The following data cover 11 films with (110) faces that contain ruthenium. For each, the table gives the work function and density of states near the Fermi level, calculated with PBE in GPAW. All structures were first relaxed with PBEsol. Only then were the listed properties calculated, with a different method.

| crystal | crystal structure | film | work function (eV) | DOS within 0.2 eV of the Fermi level (states/eV per atom) |
|---|---|---|---|---|
| Al2CuRu(110) | P4/mmm | 6.4 Å | 4.70 | 0.440 |
| Ni2IrRuSi4(110) | – | 8 Å, Ir at the surface | 4.87 | 0.482 |
| Al2NiRu(110) | P4/mmm | 8.4 Å | 4.79 | 0.542 |
| NiRuSi2(110) | P4/mmm | 8.2 Å | 4.70 | 0.553 |
| Ru2SiGe(110) | P4/mmm | 6.3 Å | 4.79 | 0.581 |
| HfRu(110) | CsCl type | 6.8 Å | 4.41 | 0.619 |
| NiRuGe2(110) | P4/mmm | 8.5 Å | 4.59 | 0.651 |
| HgRu2Si(110) | P4/mmm | 8.3 Å | 4.70 | 1.050 |
| Fe2Ni3Ru(110) | – | 10 Å, Ru at the surface | 4.83 | 1.138 |
| IrRu(110) | P4/mmm | 11.4 Å | 5.24 | 1.194 |
| MgZrGaRu(110) | F-43m | 4.5 Å | 3.59 | 1.283 |

No clear connection between the work function and the density of states near the Fermi level can be seen in these data.